Crystals of space group P-3m1: calculated density and c-axis product of resistivity and mean free path

For 6 crystals of space group P-3m1, the table gives the density and c-axis product of resistivity and mean free path as we calculate them with PBEsol, using VASP.

```
crystal   density (g/cm³)  c-axis product of resistivity and mean free path (×10⁻¹⁶ Ω m²)
Ti3C2               4.729                                                          29.083
Nb2C                7.939                                                          18.613
Al3Co2Ru            6.949                                                          14.989
In3Au2             10.838                                                          11.625
ZnCu3Pd2           10.133                                                           8.761
Hf2CN              13.457                                                           8.044
```

The density ranges from 4.729 g/cm³ for Ti3C2 to 13.457 g/cm³ for Hf2CN. Sorting the rows by c-axis product of resistivity and mean free path shows that the density mostly drops along the way, so a larger c-axis product of resistivity and mean free path tends to mean a lower density. The tendency does not hold for Nb2C and Al3Co2Ru. Although Nb2C has the larger c-axis product of resistivity and mean free path of the two, 18.613 ×10⁻¹⁶ Ω m² against 14.989 ×10⁻¹⁶ Ω m², its density of 7.939 g/cm³ is higher than the 6.949 g/cm³ of Al3Co2Ru.